I calculated the maximum shift of a host atom, outward shift of the neighbours and defect formation energy of 10 silicon vacancies with PET-MAD-S 1.6, running UPET, and set out the values in the table below.

```json
[
  {"crystal": "TiSi2C3", "crystal structure": "P3m1", "defect": "Si vacancy (site 2 of 4), cell of 47 atoms", "max. shift of a host atom (Å)": 0.31, "mean outward shift of neighbours (Å)": 0.29, "defect formation energy (eV)": 7.3},
  {"crystal": "Cr3Si", "crystal structure": "Pm-3n", "defect": "Si vacancy, cell of 31 atoms", "max. shift of a host atom (Å)": 0.05, "mean outward shift of neighbours (Å)": -0.05, "defect formation energy (eV)": 4.3},
  {"crystal": "Si3Ge", "crystal structure": "C2/m", "defect": "Si vacancy (next to 2 Ge and 2 Si), cell of 31 atoms", "max. shift of a host atom (Å)": 0.41, "mean outward shift of neighbours (Å)": -0.30, "defect formation energy (eV)": 3.6},
  {"crystal": "Si7C", "crystal structure": "P-4m2", "defect": "Si vacancy (site 2 of 4), cell of 31 atoms", "max. shift of a host atom (Å)": 0.33, "mean outward shift of neighbours (Å)": -0.30, "defect formation energy (eV)": 3.2},
  {"crystal": "Si3Ge5", "crystal structure": "P-43m", "defect": "Si vacancy, cell of 31 atoms", "max. shift of a host atom (Å)": 0.35, "mean outward shift of neighbours (Å)": -0.30, "defect formation energy (eV)": 2.8},
  {"crystal": "Si9C", "crystal structure": "I-4m2", "defect": "Si vacancy (site 5 of 5), cell of 49 atoms", "max. shift of a host atom (Å)": 0.48, "mean outward shift of neighbours (Å)": -0.36, "defect formation energy (eV)": 2.7},
  {"crystal": "Si3Ge4Sn", "crystal structure": "Pmm2", "defect": "Si vacancy (site 2 of 2), cell of 31 atoms", "max. shift of a host atom (Å)": 0.45, "mean outward shift of neighbours (Å)": -0.29, "defect formation energy (eV)": 2.6},
  {"crystal": "Si11Sn", "crystal structure": "Cm", "defect": "Si vacancy (site 11 of 11), cell of 35 atoms", "max. shift of a host atom (Å)": 2.11, "mean outward shift of neighbours (Å)": -0.54, "defect formation energy (eV)": 1.5},
  {"crystal": "W3Si5Ge", "crystal structure": "Fmm2", "defect": "Si vacancy (next to 3 Ge, 2 Si and 5 W), cell of 26 atoms", "max. shift of a host atom (Å)": 0.21, "mean outward shift of neighbours (Å)": -0.03, "defect formation energy (eV)": 1.3},
  {"crystal": "ZrSi2", "crystal structure": "Cmcm", "defect": "Si vacancy (next to 2 Si and 6 Zr), cell of 29 atoms", "max. shift of a host atom (Å)": 0.22, "mean outward shift of neighbours (Å)": -0.04, "defect formation energy (eV)": 0.9}
]
```

No crystal in the table exceeds the Si vacancy in Si11Sn in maximum shift of a host atom (2.11 Å), and none falls below the Si vacancy in Cr3Si (0.05 Å). A larger maximum shift of a host atom goes, in most cases, with a smaller outward shift of the neighbours. Consider the Si vacancy in TiSi2C3 and the Si vacancy in Cr3Si. The maximum shift of a host atom is 0.31 Å for the Si vacancy in TiSi2C3 and 0.05 Å for the Si vacancy in Cr3Si, so the Si vacancy in TiSi2C3 has the larger maximum shift of a host atom. Its outward shift of the neighbours, however, is larger: 0.29 Å, as against -0.05 Å. I find another exception in the Si vacancy in Si3Ge4Sn and the Si vacancy in Si7C. With a maximum shift of a host atom of 0.45 Å, the Si vacancy in Si3Ge4Sn exceeds the Si vacancy in Si7C (0.33 Å), but the outward shift of the neighbours of the Si vacancy in Si3Ge4Sn, -0.29 Å, is larger than the -0.30 Å found for the Si vacancy in Si7C.

The defect energies here assume that any atom added or removed is exchanged with its pure element. The defects themselves are neutral.